Density and volume per atom for a set of crystals of space group Pc

The following values of density and volume per atom were computed for 9 crystals of space group Pc. All calculations were performed with PET-MAD-S 1.6 in UPET.

```json
[
  {"crystal": "HfTiTe4", "density (g/cm³)": 7.4, "volume per atom (Å³)": 27.7},
  {"crystal": "HfTiSe4", "density (g/cm³)": 6.9, "volume per atom (Å³)": 21.7},
  {"crystal": "AlGaCu2Te4", "density (g/cm³)": 5.6, "volume per atom (Å³)": 27.4},
  {"crystal": "AlGaIn2As2N2", "density (g/cm³)": 5.5, "volume per atom (Å³)": 18.9},
  {"crystal": "In4As3P", "density (g/cm³)": 5.4, "volume per atom (Å³)": 27.7},
  {"crystal": "HfTiS4", "density (g/cm³)": 5.3, "volume per atom (Å³)": 18.6},
  {"crystal": "Mg2GeSnN4", "density (g/cm³)": 4.8, "volume per atom (Å³)": 12.9},
  {"crystal": "MgZnO2", "density (g/cm³)": 4.3, "volume per atom (Å³)": 11.8},
  {"crystal": "SnSiO4", "density (g/cm³)": 3.4, "volume per atom (Å³)": 17.3}
]
```

Crystals with a larger volume per atom are generally found to have a higher density as well, although the trend is not followed in every case. An exception to this is found in In4As3P and HfTiSe4. The volume per atom of In4As3P is larger (27.7 Å³ against 21.7 Å³), yet its density is lower, at 5.4 g/cm³ compared with 6.9 g/cm³. The density is obtained as the mean atomic mass divided by the volume per atom. With the mass in u and the volume in Å³, the quotient is multiplied by 1.6605 to give g/cm³. If one element is taken down its group as in HfTiS4 5.3 g/cm³, HfTiSe4 6.9 g/cm³, HfTiTe4 7.4 g/cm³, each step is accompanied by a rise in density. At one end of the range lies HfTiTe4, whose density of 7.4 g/cm³ is the highest in the table. At the other end lies SnSiO4, with 3.4 g/cm³. With volume per atom values of 27.7 Å³ and 27.4 Å³, HfTiTe4 and AlGaCu2Te4 are nearly matched, but the density of HfTiTe4 (7.4 g/cm³) differs clearly from that of AlGaCu2Te4 (5.6 g/cm³).